Below are 16 crystals that contain gallium. Their density, volume per atom and band gap were calculated using r2SCAN as implemented in VASP 6.6.1. Note on the columns: the mean atomic mass is taken from the formula, not calculated. Bear in mind that some of these crystals exist only on paper, and calculations of this kind do not tell us which can be made.

```
crystal             density (g/cm³)  volume per atom (Å³)  mean atomic mass (u)  band gap (eV)
LiGaNiCl6 (P-31c)              3.35                  19.2                  38.7           1.77
Zn3GaInO6 (R3m)                5.91                  12.2                  43.3           0.87
AlGa2Sb3 (Pm)                  5.06                  29.1                  88.6           0.69
YGaP2 (P-4m2)                  3.58                  25.6                  55.1           0.51
GaInAs2 (Aem2)                 5.45                  25.5                  83.6           0.39
Al2Ga5In3Sb10 (Pm)             5.30                  30.8                  98.2           0.28
Ga4SbAs2P (Pm)                 5.12                  23.6                  72.7           0.26
Ga2BSbP2 (I-4m2)               4.73                  19.5                  55.7           0.00
GaIn5SbAs5 (Cm)                5.53                  28.5                  95.0           0.00
Ga3InSb4 (P3m1)                5.53                  30.4                 101.4           0.00
MnCrGa (I4mm)                  8.30                  11.8                  58.9           0.00
GaAuSe2 (P3m1)                 6.82                  25.8                 106.2           0.00
Al2Ga5Sb4As3 (R3m)             5.02                  26.3                  79.6           0.00
AlGa6As4N3 (R3m)               5.31                  17.6                  56.2           0.00
GaInAsP3 (P3m1)                4.29                  22.8                  58.7           0.00
Ga5As2P2N (R3m)                4.91                  19.4                  57.4           0.00
```

Crystals with a larger volume per atom tend to have a higher mean atomic mass as well. The tendency does not hold for YGaP2 against MnCrGa: the volume per atom is larger for YGaP2 (25.6 Å³ against 11.8 Å³), whereas its mean atomic mass is lower (55.1 u against 58.9 u). At the top end, Al2Ga5In3Sb10 reaches a volume per atom of 30.8 Å³, and at the bottom end MnCrGa has 11.8 Å³.